### Computed density of states near the Fermi level and change in volume per atom for point defects in crystals that contain tantalum

The following table contains calculated values of the density of states near the Fermi level and change in volume per atom for 9 point defects in crystals that contain tantalum. The calculations were performed in GPAW with r2SCAN.

```
crystal   crystal structure                                           defect  DOS within 0.4 eV of the Fermi level (states/eV per atom)  change in volume (%)
Ta2VC3               I4/mmm                                           10% Sc                                                      0.373                   0.5
TaInSe2               P-6m2                                           25% Ga                                                      0.373                  −0.7
TaNbSi4                  P2                                         8.33% Al                                                      0.276                   1.0
TaSiC2                 P3m1                                           25% In                                                      0.230                   2.1
TaNbC2               P4/mmm                       Hf-doped, cell of 32 atoms                                                      0.327                   0.7
TaN                 WC type                                           25% Nb                                                      0.054                   0.1
Ta2WMoP4                 Cm                                           25% As                                                      0.412                   2.7
TaNb2CN2               Imm2  25% Hf, +1.5% biaxial strain in the (001) plane                                                      0.336                   0.0
Ta3AlC2            P6_3/mmc                                           25% Cd                                                      0.264                   1.6
```

Of the crystals in the table, Ta2WMoP4 with 25% As has the largest change in volume per atom, at 2.7 %, and TaInSe2 with 25% Ga has the smallest, at −0.7 %. The values of density of states near the Fermi level do not follow those of change in volume per atom in any recognizable pattern here.